**Calculated density and maximum atomic spin moment for crystals that contain cadmium**

Here are density and maximum atomic spin moment for 6 crystals that contain cadmium. None of these are measured. They were calculated with PBEsol in VASP. Unlike the other columns, the mean atomic mass is not computed. The formula gives it.

```
crystal              mean atomic mass (u)  density (g/cm³)  max. spin moment of an atom (μB)
CdCoTe2 (R3m)                      106.64            6.411                             1.395
ZnCdCuO3 (P3m1)                     48.22            6.196                             0.385
CrCdO2 (P2_1/m)                     49.10            5.737                             3.105
MnCd2Te2Se (Imm2)                  102.32            5.535                             4.245
MgCdCo2O4 (R3m)                     39.82            5.375                             2.463
K2MnCdCu2S4 (P-4m2)                 50.09            4.033                             4.052
```

There is a tendency here. A larger maximum atomic spin moment mostly means a lower density. The tendency does not hold for CdCoTe2 and ZnCdCuO3. The maximum atomic spin moment is 1.395 μB for CdCoTe2 and 0.385 μB for ZnCdCuO3. The density is 6.411 g/cm³ for CdCoTe2 and 6.196 g/cm³ for ZnCdCuO3, so higher for CdCoTe2. Not all of these crystals need to exist in practice. Calculations like these do not settle that, and some are only on paper.